# A table of density of states near the Fermi level and density for crystals that contain indium

Using WC as implemented in SIESTA 5.4.2, we computed the density of states near the Fermi level and density of 8 crystals that contain indium, and the table shows them side by side.

```
crystal,structure,DOS within 0.2 eV of the Fermi level (states/eV per atom),density (g/cm³)
LiIn2Pd,Heusler,0.3,8.04
In4NiAu,P4/mmm,0.4,9.19
NaInO,P4/mmm,0.2,5.06
AlInSbN,R3m,0.2,5.29
GaInTe3,C2/m,0.2,6.11
Zr2InC,P6_3/mmc,0.3,7.11
AlInSe3,R-3,0.0,5.38
InAgSn2,P-3m1,0.4,7.39
```

Where the density of states near the Fermi level is higher, the density is usually higher too. One pair that goes against it is NaInO and AlInSe3. Although NaInO has the higher density of states near the Fermi level, 0.2 states/eV per atom compared with 0.0 states/eV per atom, its density of 5.06 g/cm³ is lower than the 5.38 g/cm³ of AlInSe3.